Calculations with LDA in GPAW 26.7.0 were performed for 11 films that contain magnesium, and the resulting surface energy and work function are collected in the table below.

| crystal | crystal structure | film | surface energy (J/m²) | work function (eV) |
|---|---|---|---|---|
| Mg2CdO3(10-10) | P-3m1 | 5.3 Å | 2.509 | 3.0 |
| YMgGa(10-10) | P-62m | 18.5 Å | 1.516 | 3.4 |
| Mg2PtSi(10-10) | P6_3/mmc | 3.7 Å | 1.435 | 3.5 |
| MgSn(100) | Pmmn | 5.3 Å | 0.610 | 3.7 |
| LuMg3(111) | Cu3Au type | 13.0 Å | 0.980 | 3.7 |
| MgAl2(11-20) | P-3m1 | 4.4 Å | 0.957 | 4.0 |
| Mg3Cd(111) | Cu3Au type | 12.5 Å | 0.642 | 4.0 |
| MgAg(110) | CsCl type | 9.1 Å | 1.054 | 4.1 |
| Mg2ZnO3(10-10) | P-3m1 | 7.7 Å | 2.907 | 4.2 |
| MgAl2InSi2(100) | Pmn2_1 | 4.0 Å | 0.853 | 4.6 |
| MgB2(11-20) | P6/mmm | 9.1 Å | 2.742 | 4.7 |

In this set of crystals, the surface energy shows no clear dependence on the work function. Of the crystals listed, MgB2(11-20) has the largest work function, at 4.7 eV, and Mg2CdO3(10-10) the smallest, at 3.0 eV.